Using GPAW, the minimum direct gaps were calculated at the GLLB-SC level for 12 crystals that contain potassium, and the values are summarised in the following table. Prior to these calculations, all structures were relaxed with PBEsol. The mean atomic mass given in the table is derived from the composition alone and is not a result of the calculations.

| crystal | structure | minimum direct gap (eV) | mean atomic mass (u) |
|---|---|---|---|
| KSrCO3F | P-6m2 | 8.8 | 29.39 |
| K2O | antifluorite | 6.3 | 31.40 |
| K2S | antifluorite | 6.3 | 36.75 |
| K2TaNbO6 | Pm | 4.4 | 44.80 |
| KNaSe | Pnma | 5.0 | 47.02 |
| K2Se | antifluorite | 5.7 | 52.39 |
| KNaTe | Pnma | 4.6 | 63.23 |
| K2Te | antifluorite | 5.4 | 68.60 |
| K2VAgSe4 | Fddd | 1.8 | 69.11 |
| K2AuP | Cmcm | 2.2 | 76.53 |
| K2AuAs | Cmcm | 2.4 | 87.52 |
| K2AuSb | Cmcm | 2.3 | 99.23 |

KSrCO3F shows the largest minimum direct gap (8.8 eV) and K2VAgSe4 the smallest (1.8 eV). Broadly speaking, the minimum direct gap and the mean atomic mass move in opposite directions: where the former is larger, the latter is usually lower. This tendency is not without exceptions. K2Te has a larger minimum direct gap than K2TaNbO6 (5.4 eV against 4.4 eV), yet its mean atomic mass is higher (68.60 u against 44.80 u). K2AuAs also departs from the trend when compared with K2VAgSe4, as it combines a larger minimum direct gap (2.4 eV versus 1.8 eV) with a higher mean atomic mass (87.52 u versus 69.11 u). Averaged over the 3 crystals that contain gold, the minimum direct gap is 2.3 eV. For the other crystals the mean is 5.4 eV.